## Calculated values: bulk modulus, minimum direct gap and transverse speed of sound of crystals that contain potassium

Calculations with PBEsol in Quantum ESPRESSO 7.5 supplied the bulk modulus, minimum direct gap and transverse speed of sound of the 16 crystals that contain potassium shown in the table.

| crystal | bulk modulus (GPa) | minimum direct gap (eV) | transverse speed of sound (km/s) |
|---|---|---|---|
| KNaTaNbO6 (Pmmm) | 199 | 1.88 | 4.49 |
| KNbS2 (P6_3/mmc) | 79 | 1.41 | 3.47 |
| KCaF3 (cubic perovskite) | 53 | 6.41 | 3.18 |
| KMgP (P4/nmm) | 33 | 1.80 | 3.18 |
| KLaS2 (R-3m) | 41 | 2.75 | 2.59 |
| KMgAs (P4/nmm) | 29 | 1.25 | 2.55 |
| KO (P6_3/mmc) | 33 | 2.28 | 2.53 |
| K2S (antifluorite) | 21 | 2.61 | 2.33 |
| KLiTe (P4/nmm) | 22 | 2.49 | 1.95 |
| KNaTe (P4/nmm) | 18 | 1.98 | 1.79 |
| KMgBi (P4/nmm) | 22 | 0.46 | 1.75 |
| KGeI3 (cubic perovskite) | 21 | 0.26 | 1.66 |
| CsKHCl (P4mm) | 13 | 3.20 | 1.53 |
| K4Ag2BiAs (Amm2) | 19 | 1.16 | 1.48 |
| CsKPdF6 (F-43m) | 17 | 2.26 | 1.30 |
| KHgTe (C2/m) | 21 | 0.53 | 1.07 |

The transverse speed of sound is highest for KNaTaNbO6, with 4.49 km/s, and lowest for KHgTe, with 1.07 km/s. The transverse speed of sound and the bulk modulus tend to rise together in this table. Take KNaTe and KHgTe. The transverse speed of sound of KNaTe is higher, 1.79 km/s against 1.07 km/s, but its bulk modulus, 18 GPa, is lower than that of KHgTe, 21 GPa. Averaged over the 3 crystals that contain tellurium, the transverse speed of sound is 1.60 km/s, compared with 2.46 km/s for the remaining entries.